Minimum direct gap and ionisation energy of films that contain oxygen

Using CP2K with rev-vdW-DF2, we obtained the minimum direct gap and ionisation energy of 15 films that contain oxygen, listed below. The geometries used here come from earlier relaxations with PBEsol.

| crystal | crystal structure | film | minimum direct gap (eV) | ionisation energy (eV) |
|---|---|---|---|---|
| HfO2(100) | P4_2/nmc | 3.6 Å | 4.0 | 6.442 |
| SiO2(001) | P4_12_12 | 7.0 Å | 3.9 | 8.257 |
| Y2Si2O7(010) | P2_1/c | 5.4 Å | 3.6 | 6.499 |
| ZrHfO4(100) | Pmmn | 7.1 Å | 3.5 | 6.150 |
| NaTaO3(11-20) | R3c | 8.2 Å | 2.9 | 6.773 |
| SrTiO3(100) | I4/mcm | 8.2 Å | 2.4 | 6.491 |
| Ba2Cu2O3(100) | – | 13 Å, Ba at the surface | 2.0 | 3.730 |
| TaNO(001) | C2/m | 6.4 Å | 2.0 | 6.245 |
| BaO(001) | rock salt | 11.2 Å | 2.0 | 3.321 |
| BaSrCu2O3(100) | – | 13 Å, Sr at the surface | 1.9 | 4.114 |
| BaCaCu2O3(100) | – | 13 Å, Ca at the surface | 1.8 | 4.332 |
| ZnSb2O6(100) | P4_2/mnm | 4.7 Å | 1.6 | 8.117 |
| Ba3In2O6(101) | I4/mmm | 4.1 Å | 1.2 | 4.625 |
| BaCu2PbO3(100) | – | 13 Å, Pb at the surface | 1.1 | 4.612 |
| GaInO3(001) | C2/m | 11.8 Å | 0.6 | 6.789 |

In this table, the minimum direct gap and the ionisation energy show no clear relation. In this set, the minimum direct gap spans 0.6 eV (GaInO3(001)) to 4.0 eV (HfO2(100)).